### Crystals of two elements: calculated minimum direct gaps

Here we look at 15 crystals of two elements. Their minimum direct gaps, given in the table, come from calculations with PBEsol0 carried out in VASP 6.6.1. We start from structures that had already been relaxed with PBE. Note that the column for the mean atomic mass comes from the formula alone and not from the calculations.

| crystal | mean atomic mass (u) | minimum direct gap (eV) |
|---|---|---|
| InN (wurtzite) | 64 | 1.170 |
| TiO2 (P4_2/mnm) | 27 | 4.041 |
| SnO2 (rutile) | 50 | 3.032 |
| AlN (wurtzite) | 20 | 6.087 |
| AlP (zinc blende) | 29 | 4.577 |
| TiO2 (Pbcn) | 27 | 4.869 |
| BN (wurtzite) | 12 | 10.573 |
| Si7Sn (P-43m) | 39 | 1.317 |
| ScN (P6_3/mmc) | 29 | 2.993 |
| GaAs (zinc blende) | 72 | 1.498 |
| InAs (zinc blende) | 95 | 0.704 |
| CaTe2 (Pa-3) | 98 | 3.264 |
| SnO2 (Pbcn) | 50 | 3.268 |
| TiO2 (I4_1/amd) | 27 | 4.520 |
| TiO2 (Pbca) | 27 | 4.504 |

The minimum direct gap is largest for BN, at 10.573 eV, and smallest for InAs, at 0.704 eV. The minimum direct gap and the mean atomic mass tend to move in opposite directions: where the minimum direct gap is larger, the mean atomic mass is usually lower. One exception is CaTe2 compared with Si7Sn. Its minimum direct gap of 3.264 eV exceeds the 1.317 eV of Si7Sn, while its mean atomic mass of 98 u is higher than the 39 u of Si7Sn. The crystals CaTe2 and SnO2 (Pbcn) have nearly the same minimum direct gap, 3.264 eV and 3.268 eV, yet their mean atomic mass differs clearly: 98 u against 50 u.